### Data: volume per atom and density of crystals that contain hafnium

Below are volume per atom and density for 13 crystals that contain hafnium. The values were computed with PET-OMat-S, using UPET. The mean atomic mass is not a calculated result. It follows from the formula.

```
crystal              volume per atom (Å³)  mean atomic mass (u)  density (g/cm³)
HfNb3N4 (Pmm2)                     11.096                 64.15            9.601
Hf2Ti3C2N3 (I4/mmm)                10.892                 56.66            8.639
Hf3WO8 (Cmmm)                      12.650                 70.61            9.268
ZrHfCoP (P2_1/m)                   16.426                 89.91            9.089
ZrHf2NbO8 (Amm2)                   11.218                 55.76            8.254
HfNbNO3 (P2_1)                     11.508                 55.57            8.018
Zr3HfCN3 (R3m)                     12.271                 63.27            8.562
ZrHfPt4 (F-43m)                    17.566                175.01           16.544
Hf2TaNb2C5 (C2/m)                  11.774                 78.38           11.054
ZrHf3S8 (P2/m)                     22.404                 73.60            5.455
HfTiSiGe (P2_1/m)                  16.742                 81.77            8.110
HfVO4 (Pc)                         10.912                 48.90            7.442
HfAg5Sn2 (Pmm2)                    19.827                119.41           10.000
```

Of the crystals listed, ZrHf3S8 has the largest volume per atom and Hf2Ti3C2N3 the smallest. As a tendency, volume per atom is larger in crystals whose mean atomic mass is higher. Against the tendency: mean atomic mass 89.91 u for ZrHfCoP and 73.60 u for ZrHf3S8, volume per atom 16.426 Å³ and 22.404 Å³. The volume per atom of ZrHfCoP is thus smaller despite its higher mean atomic mass. HfNb3N4 and HfNbNO3 form another exception: HfNb3N4 has the higher mean atomic mass (64.15 u against 55.57 u), yet its volume per atom is smaller (11.096 Å³ against 11.508 Å³). The 4 crystals that contain niobium have a mean volume per atom of 11.399 Å³, the others one of 15.521 Å³.